Calculations with r2SCAN+D3(BJ) in VASP supply the band gap, density and lattice parameter a of the 13 crystals with the zinc-blende structure gathered in the following table. The mean atomic mass is given by the chemical formula alone and was not calculated.

| crystal | band gap (eV) | density (g/cm³) | mean atomic mass (u) | a (Å) |
|---|---|---|---|---|
| HgF | 0.0 | 8.52 | 109.8 | 5.5530 |
| HgTe | 0.0 | 7.80 | 164.1 | 6.5366 |
| HgS | 0.0 | 7.50 | 116.3 | 5.9062 |
| LuS | 0.0 | 6.69 | 103.5 | 5.9004 |
| CuI | 1.7 | 5.93 | 95.2 | 5.9768 |
| HgI | 0.0 | 5.91 | 163.7 | 7.1676 |
| CdS | 1.6 | 4.78 | 72.2 | 5.8569 |
| InP | 1.1 | 4.77 | 72.9 | 5.8773 |
| GaSe | 0.0 | 4.42 | 74.3 | 6.0700 |
| BeSe | 3.1 | 4.31 | 44.0 | 5.1380 |
| GaP | 1.8 | 4.18 | 50.3 | 5.4282 |
| BP | 1.4 | 3.02 | 20.9 | 4.5134 |
| AlP | 1.9 | 2.38 | 29.0 | 5.4499 |

Where the mean atomic mass is higher, the band gap is usually smaller. For GaP, the mean atomic mass of 50.3 u exceeds the 20.9 u of BP, yet its band gap is larger, 1.8 eV against 1.4 eV, contrary to the trend. Going down the group in the series BP 1.4 eV, AlP 1.9 eV, GaP 1.8 eV, InP 1.1 eV, the band gap rises at some steps and falls at others.